Mean nearest-neighbour distance and density for a set of crystals of space group P-6m2 that contain antimony

With optB88-vdW in SIESTA 5.4.2, the mean nearest-neighbour distance and density were calculated for 7 crystals of space group P-6m2 that contain antimony. The table collects the results.

```
crystal     mean nearest-neighbour distance (Å)  density (g/cm³)
Mg14CdSb                                   3.13              2.6
Mg14AlSb                                   3.11              2.3
Mg14AgSb                                   3.10              2.7
Mg14ZnSb                                   3.09              2.5
TaBi2SbCl2                                 3.01              8.6
InAg9Sb2                                   2.94              9.1
TaBi2SbF2                                  2.83             10.1
```

The highest density in the table belongs to TaBi2SbF2, at 10.1 g/cm³, and the lowest to Mg14AlSb, at 2.3 g/cm³. Across the table, a smaller mean nearest-neighbour distance is mostly found in crystals whose density is higher. Against this tendency, Mg14CdSb has a higher density than Mg14AlSb (2.6 g/cm³ against 2.3 g/cm³) but a larger mean nearest-neighbour distance (3.13 Å against 3.11 Å). Averaged over the 4 crystals that contain magnesium, the density is 2.5 g/cm³, against 9.3 g/cm³ for the rest.